Using the unnamed code with r2SCAN, we obtained the maximum zone-centre phonon frequency without LO shift, basal-plane lattice thermal conductivity at 300 K, minimum optical phonon frequency and band gap of 13 crystals of space group R3m, listed below.

```
crystal,"max. phonon at Γ, no LO shift (cm⁻¹)",basal-plane lattice thermal conductivity at 300 K (W/(m K)),min. optical phonon at Γ (cm⁻¹),band gap (eV)
AlGa4N5,795.1,145,91.6,2.505
Al7As6P,447.8,69,43.9,1.761
AlGa3P4,454.6,61,68.7,1.855
AlGa3As2P2,440.9,42,58.4,1.583
Al5SbAsP3,454.3,42,52.0,0.412
Ga3AlAs4,374.0,39,52.9,1.170
Ga7Sb2As2P3,365.8,23,34.0,0.000
Ga5Sb3P2,352.0,20,38.1,0.000
Ga4In3As7,271.6,18,29.8,0.179
Al2GaIn2Sb5,321.7,17,29.0,0.242
In4SbAs2P,308.9,14,31.8,0.000
In5Sb3P2,306.1,11,27.7,0.000
Sc3AlInN5,700.9,10,104.3,1.290
```

As a general tendency, the maximum zone-centre phonon frequency without LO shift is higher in crystals whose minimum optical phonon frequency is higher. The trend does not hold for AlGa3As2P2 and Al5SbAsP3. Although AlGa3As2P2 has the higher minimum optical phonon frequency (58.4 cm⁻¹ versus 52.0 cm⁻¹), its maximum zone-centre phonon frequency without LO shift of 440.9 cm⁻¹ is lower than the 454.3 cm⁻¹ of Al5SbAsP3.